This entry collects 8 sulfur vacancies in crystals that contain sulfur. For each one I list the maximum shift of a host atom, density of states near the Fermi level and outward shift of the neighbours, calculated in VASP at the PBE+D3(BJ) level.

```
crystal,crystal structure,defect,max. shift of a host atom (Å),DOS within 0.4 eV of the Fermi level (states/eV per atom),mean outward shift of neighbours (Å)
TaW3Se4S4,P3m1,"S vacancy (site 3 of 4), cell of 35 atoms",0.03,0.21,0.0
NbMoS4,R3m,"S vacancy (site 3 of 4), cell of 23 atoms",0.05,0.47,0.0
PtSeS,C2/m,"S vacancy, cell of 35 atoms",0.09,0.25,0.0
NbW3S8,Pmm2,"S vacancy (site 2 of 4), cell of 23 atoms",0.09,0.20,-0.1
Mo3SnS8,P-6m2,"S vacancy (site 3 of 4), cell of 35 atoms",0.12,0.16,0.0
TaNbPdS6,Cm,"S vacancy (site 1 of 6), cell of 26 atoms",0.20,0.28,0.1
TaWS4,P-6m2,"S vacancy (next to 3 Ta), cell of 23 atoms",0.30,0.25,0.1
TaSnSe2S2,P3m1,"S vacancy (next to 3 Ta), cell of 23 atoms",0.43,0.27,0.4
```

I see a tendency for the outward shift of the neighbours to be larger where the maximum shift of a host atom is larger. One exception is the S vacancy in NbW3S8: its maximum shift of a host atom is larger than that of the S vacancy in TaW3Se4S4 (0.09 Å against 0.03 Å), yet its outward shift of the neighbours is smaller (-0.1 Å against 0.0 Å).

I get the smallest maximum shift of a host atom for the S vacancy in TaW3Se4S4 (0.03 Å) and the largest maximum shift of a host atom for the S vacancy in TaSnSe2S2 (0.43 Å). Averaged over the 4 crystals that contain tantalum, the maximum shift of a host atom is 0.24 Å. For the rest it is 0.09 Å.